The table lists the volume per atom and density of 8 crystals that contain iron. All values were calculated with SevenNet-l3i5 in SevenNet 0.13.0.

| crystal | volume per atom (Å³) | density (g/cm³) |
|---|---|---|
| Fe2AsBr (P-6m2) | 16.62 | 6.66 |
| AlFeBi2O6 (P4/mmm) | 11.39 | 8.70 |
| FeCoNi (Pmm2) | 11.05 | 8.69 |
| ScFeCo (Imma) | 13.68 | 6.47 |
| Cr4FeCuS8 (F-43m) | 16.75 | 4.13 |
| FeCo5 (P-3m1) | 10.60 | 9.15 |
| FeCo7 (P4/mmm) | 10.96 | 8.87 |
| Fe5Co3 (Im-3m) | 10.80 | 8.77 |

The density and the volume per atom tend to move in opposite directions. A higher density mostly goes with a smaller volume per atom. Fe2AsBr is an exception. Its density is higher than that of ScFeCo (6.66 g/cm³ against 6.47 g/cm³). But its volume per atom is larger: 16.62 Å³ against 13.68 Å³. The density is highest for FeCo5 (9.15 g/cm³) and lowest for Cr4FeCuS8 (4.13 g/cm³). Mean density of the 5 crystals that contain cobalt: 8.39 g/cm³. Mean density of the others: 6.50 g/cm³.